### Volume per atom, shear modulus, elastic constant C33 and density of crystals that contain silver

The table below lists the volume per atom, shear modulus, elastic constant C33 and density of 10 crystals that contain silver, as calculated with PET-OMAD-S in UPET.

```
crystal            volume per atom (Å³)  shear modulus (GPa)  C33 (GPa)  density (g/cm³)
NaAg4Sb2 (R-3m)                   21.94                   14       42.2            7.546
Lu4Ag2AuRu (R-3m)                 20.45                   34      149.1           12.318
AgAuSn (I4/mmm)                   19.70                   21      126.2           11.903
InAg2Au (P3m1)                    18.15                   25      152.1           12.069
InAg6Au (P4/mmm)                  17.19                   35      143.2           11.581
InCuAg2 (P-6m2)                   16.98                   32      142.9            9.633
Ta2Al5Ag (P4/mmm)                 16.05                   73      213.2            7.821
Al6CuAg (P4/mmm)                  15.41                   31      140.9            4.490
TiAgSi2 (P4/nmm)                  14.84                   64      177.9            5.929
Ag2O (CdI2 type)                  13.67                   32      215.0            9.381
```

A higher shear modulus is usually accompanied by a higher elastic constant C33 in this table. Not every pair follows the trend. InAg6Au, whose shear modulus is higher than that of Ag2O (35 GPa versus 32 GPa), has an elastic constant C33 of 143.2 GPa, which is lower than the 215.0 GPa found for Ag2O. The elastic constant C33 is highest for Ag2O, with 215.0 GPa, and lowest for NaAg4Sb2, with 42.2 GPa.